For 12 crystals of four elements the table gives mean nearest-neighbour distance and band gap, each value calculated at the revTPSS level with VASP.

| crystal | mean nearest-neighbour distance (Å) | band gap (eV) |
|---|---|---|
| LaLu2YO6 (Pm) | 2.214 | 3.57 |
| Rb2TaNbO6 (Fm-3m) | 2.193 | 1.75 |
| Cs2In2Br3Cl3 (Fmm2) | 2.917 | 1.19 |
| Na2NbBiO6 (Fm-3m) | 2.181 | 0.80 |
| MgCdSnO3 (Pmm2) | 2.028 | 0.56 |
| Al4SbAsP2 (Pm) | 2.423 | 0.56 |
| Al4SbAs2P (R3m) | 2.456 | 0.42 |
| Cs2AlAgH6 (Fm-3m) | 2.096 | 0.33 |
| AlGa2Sb2As (P3m1) | 2.557 | 0.00 |
| TaWMoAs3 (P3m1) | 2.552 | 0.00 |
| TaNbSi2C4 (P3m1) | 1.961 | 0.00 |
| Li2BiSbS4 (Pmma) | 2.679 | 0.00 |

As far as this table goes, the band gap and the mean nearest-neighbour distance have no clear connection. Of all the crystals here, the mean nearest-neighbour distance is largest for Cs2In2Br3Cl3 (2.917 Å) and smallest for TaNbSi2C4 (1.961 Å).